Here we consider 11 point defects in crystals that contain zirconium and report their density of states near the Fermi level and defect formation energy, which were calculated at the PBEsol level with GPAW 26.7.0.

| crystal | crystal structure | defect | DOS within 0.4 eV of the Fermi level (states/eV per atom) | defect formation energy (eV) |
|---|---|---|---|---|
| ZrTiSi4 | Amm2 | Si vacancy (site 4 of 4), cell of 29 atoms | 0.30 | 1.7 |
| ZrNbN2 | Pmma | N vacancy (next to 2 Nb and 4 Zr), cell of 31 atoms | 0.41 | 3.2 |
| CaZrPt6B | P4mm | B vacancy, cell of 35 atoms | 0.30 | 1.2 |
| ZrHfTa2O8 | Pm | O interstitial, cell of 25 atoms | 0.30 | -2.4 |
| MgZrHf2 | Pmm2 | Hf vacancy (site 3 of 4), cell of 23 atoms | 1.10 | 2.5 |
| Zr2TiPtSi4 | Pm | Zr vacancy (15-fold site), cell of 31 atoms | 0.53 | 3.0 |
| ZrTiNO | R3m | Ti vacancy, cell of 27 atoms | 0.36 | 1.2 |
| Zr2Ti3 | Cm | Ti vacancy (site 4 of 6), cell of 29 atoms | 1.32 | 1.9 |
| ZrCo2Si2 | I4/mmm | Co vacancy, cell of 24 atoms | 0.58 | 1.5 |
| ZrHf2C3 | P-3m1 | Zr-on-Hf antisite, cell of 24 atoms | 0.15 | 0.1 |
| ZrHfTiN3 | P3m1 | Ti-on-Zr antisite, +1.5% biaxial strain in the (0001) plane, cell of 24 atoms | 0.36 | 0.4 |

The density of states near the Fermi level ranges from 0.15 states/eV per atom for the Zr-on-Hf antisite in ZrHf2C3 to 1.32 states/eV per atom for the Ti vacancy in Zr2Ti3. Crystals with a higher density of states near the Fermi level tend to have a higher defect formation energy as well. Not every pair follows this pattern. Although the Ti vacancy in Zr2Ti3 has a higher density of states near the Fermi level than the N vacancy in ZrNbN2, 1.32 states/eV per atom versus 0.41 states/eV per atom, its defect formation energy of 1.9 eV is lower than that of the N vacancy in ZrNbN2, which is 3.2 eV.

Each defect is treated as neutral, and its energy is defined relative to the pure elements, with which atoms are exchanged.